### Table of crystals of space group Cmc2_1 with density and band gap

What follows is a table of 7 crystals of space group Cmc2_1. The density and band gap in it were calculated at the PBEsol level with VASP 6.6.1. Unlike the other columns, the mean atomic mass is simply worked out from the formula. As a rule, band gaps from PBEsol come out smaller than those found by measurement.

```
crystal,density (g/cm³),band gap (eV),mean atomic mass (u)
Ag5PS4,5.982,0.735,69.86
Ag5SbS4,6.565,0.625,78.94
ZrW2N3,13.082,0.000,83.49
YInPb2Se5,6.987,1.256,112.55
Li2FeO3,3.088,0.257,19.62
K2Se3,3.578,0.633,63.02
Ag5AsS4,6.286,0.695,74.25
```

Of all the entries, Li2FeO3 has the lowest density (3.088 g/cm³), while ZrW2N3 has the highest (13.082 g/cm³). There is a general tendency for the density to be higher when the mean atomic mass is higher, but it is a tendency, not a strict rule.

For YInPb2Se5 and ZrW2N3, the mean atomic mass is 112.55 u and 83.49 u, and the density is 6.987 g/cm³ and 13.082 g/cm³. Here the crystal with the higher mean atomic mass has the lower density, against the tendency. Why is YInPb2Se5 less dense than ZrW2N3 when its atoms are heavier? Each atom takes up more space, 26.75 Å³ against 10.60 Å³, and that more than makes up for the extra mass. A clean example is Ag5PS4 5.982 g/cm³, Ag5AsS4 6.286 g/cm³, Ag5SbS4 6.565 g/cm³: one element runs down its group and the density increases steadily.